### Table: ionisation energy, electron affinity and band gap of films that contain oxygen

This table covers 12 films that contain oxygen. It shows ionisation energy, electron affinity and band gap. These were computed with PBEsol, using Quantum ESPRESSO 7.5.

```
crystal	crystal structure	film	ionisation energy (eV)	electron affinity (eV)	band gap (eV)
GeSnO4(001)	P-42_1m	6.1 Å	7.9	6.54	1.351
NbVO5(010)	Cm	3.7 Å	6.9	4.60	2.256
AlGaO3(11-20)	R3m	7.7 Å	6.8	4.62	2.167
YAlO3(11-20)	R-3c	7.9 Å	6.5	2.51	3.990
ZrTiO4(100)	I-4m2	9.7 Å	6.4	4.03	2.398
PtGeO3(010)	Cc	11.7 Å	5.8	5.46	0.388
Li3AlGa2O6(010)	C2/m	8.6 Å	5.8	3.10	2.730
GaAgO2(11-20)	R-3m	4.5 Å	5.3	4.42	0.912
Na3PN2O6(010)	Imm2	10.5 Å	5.3	2.91	2.376
AlAgO2(11-20)	P6_3/mmc	7.2 Å	5.2	3.74	1.493
LaCO(010)	C2/m	4.0 Å	4.9	1.45	3.487
SrCa3O4(010)	C2/m	5.2 Å	3.2	1.79	1.393
```

Ionisation energy and electron affinity tend to go together. Where the ionisation energy is higher, the electron affinity is usually larger too. YAlO3(11-20) and GaAgO2(11-20) are one exception. The ionisation energy of YAlO3(11-20) is higher (6.5 eV against 5.3 eV). But its electron affinity is smaller (2.51 eV against 4.42 eV).